Computed band gap and mean nearest-neighbour distance of crystals that contain sodium

We calculated the band gap and mean nearest-neighbour distance of 12 crystals that contain sodium with r2SCAN in VASP 6.6.1, and the table collects the results. The mean atomic mass is not a result of the calculations. It follows from the formula.

| crystal | structure | band gap (eV) | mean atomic mass (u) | mean nearest-neighbour distance (Å) |
|---|---|---|---|---|
| Na2HgSe2 | I4/mmm | 1.4 | 81 | 2.6669 |
| NaSb | P2_1/c | 0.7 | 72 | 3.0462 |
| NaZr2BiO6 | P4mm | 3.3 | 51 | 2.1047 |
| NaAgCl2 | P-3m1 | 2.2 | 50 | 2.7803 |
| Na6AgAuO2 | Fm-3m | 1.0 | 47 | 2.4685 |
| Na6ZnSe4 | P6_3mc | 2.3 | 47 | 2.6950 |
| Na2Zr3Cl8 | R3m | 0.6 | 46 | 2.6348 |
| NaFeSn2O6 | C2/c | 1.6 | 41 | 2.0186 |
| Na2BrCl | P4/nmm | 5.3 | 40 | 2.8021 |
| Na3LuF6 | P2_1/c | 6.4 | 36 | 2.1644 |
| NaSi2 | P4_132 | 0.0 | 26 | 2.6110 |
| Na2S | Pnma | 2.9 | 26 | 2.7591 |

The mean atomic mass and the band gap vary here without a clear connection. Among these crystals, NaSi2 has the smallest band gap, 0.0 eV, while that of Na3LuF6 is largest, 6.4 eV.